## Crystals of space group R3 that contain oxygen, calculated elastic constant C12, Young's modulus and lattice parameter a

The following values of elastic constant C12, Young's modulus and lattice parameter a were calculated for 6 crystals of space group R3 that contain oxygen with SevenNet-0, using SevenNet.

| crystal | C12 (GPa) | Young's modulus (GPa) | a (Å) |
|---|---|---|---|
| YScAl2O6 | 155 | 236.1 | 5.22 |
| TiAl2BiO6 | 136 | 177.0 | 5.24 |
| LiInSn2O6 | 97 | 133.4 | 5.41 |
| Sc3InO6 | 141 | 176.4 | 5.42 |
| ZnHgSn2O6 | 128 | 50.2 | 5.53 |
| TaNbAg2O6 | 113 | 54.7 | 5.60 |

The largest lattice parameter a in the table belongs to TaNbAg2O6, at 5.60 Å. The smallest lattice parameter a belongs to YScAl2O6, at 5.22 Å. As a rule, though with exceptions, the crystals with a larger lattice parameter a have a lower Young's modulus. The tendency does not hold for Sc3InO6 and LiInSn2O6. The lattice parameter a of Sc3InO6 is larger, 5.42 Å against 5.41 Å, but its Young's modulus, 176.4 GPa, is higher than that of LiInSn2O6, 133.4 GPa.